Crystals with the antifluorite structure: minimum optical phonon frequency, electronic permittivity and entropy at 298 K

Below you'll find minimum optical phonon frequency, electronic permittivity and entropy at 298 K for 6 crystals with the antifluorite structure. These are calculated values. I used Quantum ESPRESSO 7.5 with PBE.

| crystal | min. optical phonon at Γ (cm⁻¹) | electronic relative permittivity | entropy at 298 K (J/(K·mol of atoms)) |
|---|---|---|---|
| Li2Te | 246 | 5.0 | 30.44 |
| Li2Se | 269 | 4.3 | 25.71 |
| Li2S | 319 | 3.9 | 20.29 |
| Na2O | 233 | 3.3 | 25.93 |
| Rb2S | 80 | 3.2 | 48.43 |
| Li2O | 424 | 2.9 | 12.86 |

- Of all these crystals, Rb2S has the highest entropy at 298 K and Li2O the lowest. The values are 48.43 J/(K·mol of atoms) and 12.86 J/(K·mol of atoms).
- Minimum optical phonon frequency and entropy at 298 K tend to go opposite ways. Where the minimum optical phonon frequency is higher, the entropy at 298 K is usually lower.
- Li2Te and Na2O go against this. Li2Te has the higher minimum optical phonon frequency of the two (246 cm⁻¹ against 233 cm⁻¹), but its entropy at 298 K is higher: 30.44 J/(K·mol of atoms) against 25.93 J/(K·mol of atoms).
- Look at Li2O 12.86 J/(K·mol of atoms), Li2S 20.29 J/(K·mol of atoms), Li2Se 25.71 J/(K·mol of atoms), Li2Te 30.44 J/(K·mol of atoms). One element goes down its group, and the entropy at 298 K goes up every time.